## Point defects in crystals that contain arsenic: gap between filled and empty levels and defect formation energy

Below are PBE+D3(BJ) results for 10 point defects in crystals that contain arsenic. The calculations were run in GPAW and give the gap between filled and empty levels and defect formation energy of each crystal.

| crystal | crystal structure | defect | gap between filled and empty levels (eV) | defect formation energy (eV) |
|---|---|---|---|---|
| Al2AsP | P-4m2 | P-on-As antisite, cell of 32 atoms | 1.25 | −0.35 |
| AlGa2AsP2 | P3m1 | Al-on-Ga antisite (next to 3 As and 1 P), cell of 24 atoms | 1.37 | −0.27 |
| AlGaInAs3 | P3m1 | Al-on-Ga antisite, cell of 24 atoms | 0.34 | −0.22 |
| Al2AsPO8 | P222 | O vacancy (next to 1 Al and 1 As), cell of 23 atoms | 3.65 | 0.16 |
| Sb2As2Te3Se3 | Cm | As-on-Sb antisite (site 1 of 2), cell of 30 atoms | 0.29 | 0.27 |
| As2S3 | C2/m | S vacancy (site 3 of 3), cell of 29 atoms | 0.71 | 1.06 |
| As2Se3 | C2/m | Se vacancy (site 3 of 3), cell of 29 atoms | 0.45 | 1.33 |
| As2Te3 | C2/m | Te vacancy (site 1 of 3), cell of 29 atoms | 0.03 | 1.68 |
| TiAsCl | P3m1 | As vacancy, +1% biaxial strain in the (0001) plane, cell of 26 atoms | 0.07 | 2.06 |
| As | R-3m | B interstitial, cell of 33 atoms | 0.00 | 2.60 |

The gap between filled and empty levels of the O vacancy in Al2AsPO8 is the largest in this set, at 3.65 eV. At the other end, the B interstitial in As has a gap between filled and empty levels of 0.00 eV. Gap between filled and empty levels and defect formation energy tend to move in opposite directions. Where the gap between filled and empty levels is larger, the defect formation energy is usually lower. The O vacancy in Al2AsPO8 and the P-on-As antisite in Al2AsP run against this trend. The O vacancy in Al2AsPO8 has the larger gap between filled and empty levels (3.65 eV against 1.25 eV). Yet its defect formation energy is higher, at 0.16 eV against −0.35 eV. The mean gap between filled and empty levels is 2.09 eV for the 3 crystals that contain phosphorus. It is 0.27 eV for all other crystals listed.